Maximum gap near the Fermi level and maximum atomic spin moment of point defects in crystals that contain germanium

This table holds maximum gap near the Fermi level and maximum atomic spin moment for 7 point defects in crystals that contain germanium, each obtained from PBE+D3(BJ) calculations run in GPAW. The crystal structures had been relaxed with PBE before these calculations.

```
crystal   crystal structure                                     defect  max. gap near the Fermi level (eV)  max. spin moment of an atom (μB)
Si5GeN8                 I-4                  B-doped, cell of 28 atoms                                 3.5                              0.04
SiGeO4                 P2_1                 Ga-doped, cell of 24 atoms                                 3.7                              0.13
Si3Ge3N8                 C2  N vacancy (site 2 of 4), cell of 27 atoms                                 0.8                              0.15
GeC                wurtzite           H interstitial, cell of 49 atoms                                 1.5                              0.16
Si2GeN4               I-42d                  C-doped, cell of 28 atoms                                 1.5                              0.23
GeO2                   Pa-3               Ge vacancy, cell of 23 atoms                                 0.9                              0.25
Mg2GeO4               P-3m1                  P-doped, cell of 28 atoms                                 0.6                              0.25
```

Crystals with a larger maximum atomic spin moment mostly have a smaller maximum gap near the Fermi level. The trend breaks for C-doped Si2GeN4 and the N vacancy in Si3Ge3N8. Although the maximum atomic spin moment of C-doped Si2GeN4 is larger, at 0.23 μB against 0.15 μB, its maximum gap near the Fermi level of 1.5 eV is larger than the 0.8 eV of the N vacancy in Si3Ge3N8.